# Crystals that contain indium: calculated effective electron mass and minimum direct gap

Calculations with rSCAN in VASP were carried out for 14 crystals that contain indium, and the resulting effective electron mass and minimum direct gap are collected below. The geometries were taken from an earlier relaxation with PBE. Mean atomic masses were determined from the formulae and are not outputs of the calculations.

| crystal | structure | electron mass (mₑ) | mean atomic mass (u) | minimum direct gap (eV) |
|---|---|---|---|---|
| Al3In2Sb4As | Imm2 | 0.064 | 87.3 | 0.7 |
| GaInN2 | P3m1 | 0.072 | 53.1 | 0.5 |
| GaIn2BN4 | Cm | 0.119 | 45.8 | 0.6 |
| InBN2 | R3m | 0.174 | 38.4 | 1.0 |
| MgIn4CdO8 | F-43m | 0.222 | 51.7 | 1.9 |
| In2Ge2O7 | C2/m | 0.246 | 44.3 | 2.3 |
| Al2GaInO6 | P-6m2 | 0.288 | 33.5 | 2.4 |
| Sc3Al2InN6 | P4mm | 0.294 | 32.3 | 0.9 |
| In2SiO5 | Pnma | 0.317 | 42.2 | 2.7 |
| Lu2GaInO6 | P-6m2 | 0.362 | 63.0 | 2.9 |
| Al3InO6 | Pm | 0.363 | 29.2 | 2.4 |
| Al3InP4 | P3m1 | 0.380 | 40.0 | 2.1 |
| Sc2GaInO6 | P-6m2 | 0.410 | 37.0 | 2.9 |
| ScInN2 | P-3m1 | 0.423 | 46.9 | 1.6 |

A larger minimum direct gap mostly goes with a larger effective electron mass. One departure from this is found for In2SiO5 compared with ScInN2. The minimum direct gap is larger for In2SiO5 (2.7 eV against 1.6 eV), but the effective electron mass is smaller (0.317 mₑ against 0.423 mₑ). Another exception is given by MgIn4CdO8 and Sc3Al2InN6. Although MgIn4CdO8 has a larger minimum direct gap than Sc3Al2InN6, 1.9 eV versus 0.9 eV, an effective electron mass of 0.222 mₑ is computed for it, which is smaller than the 0.294 mₑ of Sc3Al2InN6.